Calculated band gaps, crystals that contain aluminium

I computed band gaps for 7 crystals that contain aluminium with HSE06@PBE, using GPAW 26.7.0. The results are in the table. The geometries come from an earlier PBE relaxation. The mean atomic mass is not a calculated result. It follows from the formula.

```
crystal             band gap (eV)  mean atomic mass (u)
AlInO3 (Cc)                   3.8                 37.96
Al3B5N8 (C2)                  4.3                 15.44
Al2GaIn2N5 (Cm)               2.1                 42.34
YAlN2 (R-3m)                  1.9                 35.98
Al5InAsP5 (R3)                2.6                 39.96
Al2GaInSb4 (P-4m2)            0.9                 90.69
Al6Sb3AsP2 (P31m)             0.9                 55.34
```

A larger band gap tends to go with a lower mean atomic mass, though not in every case. Compare Al5InAsP5 and YAlN2. The band gap of Al5InAsP5 is larger (2.6 eV against 1.9 eV), but its mean atomic mass, 39.96 u, is higher than that of YAlN2, 35.98 u.